For each of 14 crystals of space group P-62m, volume per atom and formation energy are given. These were obtained with PBE, run in the unnamed plane-wave code.

| crystal | volume per atom (Å³) | formation energy (eV/atom) |
|---|---|---|
| MgIn5 | 26.48 | -0.01 |
| Mn3Cu3AsP2 | 13.26 | -0.07 |
| Lu5Sc3Te | 27.18 | -0.25 |
| Lu8Te | 28.72 | -0.27 |
| Ga2Ni6B | 10.99 | -0.31 |
| Lu3Sc5Se | 24.81 | -0.35 |
| Ti6Ga2B | 15.41 | -0.44 |
| Ti3Mo3SiGe2 | 15.61 | -0.51 |
| LiMgP | 15.90 | -0.71 |
| TiReSi | 14.48 | -0.73 |
| Rb5AuSe3 | 42.75 | -0.84 |
| LaInPt | 24.35 | -0.98 |
| Ta2NbN3 | 11.52 | -1.16 |
| Ba2H3NO6 | 13.71 | -1.55 |

The largest volume per atom is found for Rb5AuSe3 (42.75 Å³), the smallest for Ga2Ni6B (10.99 Å³). The formation energy and the volume per atom vary independently of each other in this set, as far as can be seen. Averaged over the 3 crystals that contain lutetium, the volume per atom is 26.90 Å³. Over the remaining crystals it is 18.59 Å³.